The table lists minimum direct gap and formation energy for 12 crystals that contain gallium, calculated with PBE+D3(BJ) in GPAW 26.7.0. Mean atomic masses come from the chemical formulas, not from the calculations.

| crystal | structure | mean atomic mass (u) | minimum direct gap (eV) | formation energy (eV/atom) |
|---|---|---|---|---|
| GaAlSb2 | P3m1 | 85.06 | 0.2 | -0.0938 |
| Ga3SbAsP | Cm | 72.80 | 0.3 | -0.2453 |
| GaInP2 | P3m1 | 61.62 | 0.7 | -0.2651 |
| Ga3In5Te3Se5 | Cm | 97.56 | 0.2 | -0.4018 |
| Ga3In3TeSe5 | Cm | 89.67 | 0.4 | -0.4756 |
| Al3GaP4 | P-43m | 34.32 | 1.6 | -0.5361 |
| GaSe | R3m | 74.35 | 0.8 | -0.5662 |
| Ga6TeSe3S2 | P321 | 70.58 | 1.0 | -0.5705 |
| Ga2InSe2S | Cm | 74.04 | 0.8 | -0.5774 |
| Ga5InSe4S2 | Cm | 70.29 | 0.9 | -0.5955 |
| GaCuBr4 | C2/m | 75.48 | 0.5 | -0.7484 |
| ScGaCl6 | R3 | 40.92 | 3.3 | -1.7396 |

In this table, a higher formation energy usually comes with a smaller minimum direct gap. Not every pair fits. Although the formation energy of Al3GaP4 is higher than that of GaCuBr4 (-0.5361 eV/atom, -0.7484 eV/atom), its minimum direct gap, 1.6 eV, is larger than the 0.5 eV of GaCuBr4. No crystal in the table exceeds GaAlSb2 in formation energy (-0.0938 eV/atom), and none falls below ScGaCl6 (-1.7396 eV/atom).